Values of density, mean nearest-neighbour distance and density of states near the Fermi level across crystals of space group I4/mmm

This table holds the density, mean nearest-neighbour distance and density of states near the Fermi level for 9 crystals of space group I4/mmm. None of it is measured: the numbers were computed with PBEsol, using the unnamed plane-wave code. No calculation is needed for the mean atomic mass: it follows from the chemical formula.

| crystal | mean atomic mass (u) | density (g/cm³) | mean nearest-neighbour distance (Å) | DOS within 0.2 eV of the Fermi level (states/eV per atom) |
|---|---|---|---|---|
| Ni8W | 72.6 | 11.104 | 2.4736 | 1.22 |
| WMo8 | 105.7 | 11.422 | 2.7109 | 0.61 |
| Al2Co | 37.6 | 4.977 | 2.4813 | 0.47 |
| InAuSn | 143.5 | 10.530 | 2.8403 | 0.44 |
| LaNi2P2 | 63.6 | 7.086 | 2.4381 | 0.36 |
| TlCu2Te2 | 117.3 | 8.292 | 2.7761 | 0.32 |
| AlCu3 | 54.4 | 7.559 | 2.5501 | 0.32 |
| Pt2Si2Ge | 103.8 | 10.654 | 2.4978 | 0.26 |
| Ag8Au | 117.8 | 11.724 | 2.8618 | 0.25 |

If you sort by mean nearest-neighbour distance, you will see the mean atomic mass climb along with it for most of the crystals, though not for every one. Take Al2Co (mean nearest-neighbour distance 2.4813 Å, mean atomic mass 37.6 u) and LaNi2P2 (mean nearest-neighbour distance 2.4381 Å, mean atomic mass 63.6 u). The first has the larger mean nearest-neighbour distance, but its mean atomic mass is lower, which goes against the trend. AlCu3 and Ni8W are another exception: AlCu3 has the larger mean nearest-neighbour distance (2.5501 Å against 2.4736 Å), yet its mean atomic mass is lower (54.4 u against 72.6 u). Although Al2Co and Pt2Si2Ge are close in mean nearest-neighbour distance (2.4813 Å and 2.4978 Å), they are well apart in mean atomic mass (37.6 u and 103.8 u). The mean nearest-neighbour distance ranges from 2.4381 Å for LaNi2P2 up to 2.8618 Å for Ag8Au.